Calculations with PBEsol in VASP gave the minimum optical phonon frequency, effective electron mass and volume per atom shown here. The set covers 14 crystals of space group Pm that contain sulfur.

| crystal | min. optical phonon at Γ (cm⁻¹) | electron mass (mₑ) | volume per atom (Å³) |
|---|---|---|---|
| ZnSnS2 | 74.47 | 0.28 | 22.8 |
| Al4SeS3 | 65.34 | 0.94 | 23.5 |
| Zn4SeS3 | 56.55 | 0.15 | 20.0 |
| Mg2ZnCdS4 | 52.42 | 0.19 | 22.2 |
| MgZn2CdS4 | 46.17 | 0.18 | 21.4 |
| Zn3CdSeS3 | 43.52 | 0.14 | 21.3 |
| MgMnCd2S4 | 41.62 | 0.15 | 23.2 |
| MgZnCd2S4 | 39.95 | 0.17 | 22.8 |
| Cd4SeS3 | 37.94 | 0.10 | 25.6 |
| GeSnS2 | 37.49 | 0.20 | 21.2 |
| In4TeSeS2 | 34.38 | 0.26 | 26.0 |
| Cd4TeSeS2 | 23.77 | 0.07 | 27.8 |
| Cd3HgSeS3 | 23.49 | 0.06 | 25.8 |
| Cd4TeSe2S | 23.31 | 0.06 | 28.7 |

A larger effective electron mass usually goes with a higher minimum optical phonon frequency in this table. The trend fails for In4TeSeS2 against Zn4SeS3. Effective electron mass: 0.26 mₑ and 0.15 mₑ. Minimum optical phonon frequency: 34.38 cm⁻¹ and 56.55 cm⁻¹. The minimum optical phonon frequency of In4TeSeS2 is lower despite the larger effective electron mass. Mean minimum optical phonon frequency: 27.15 cm⁻¹ for the 3 crystals that contain tellurium, 47.18 cm⁻¹ for the others.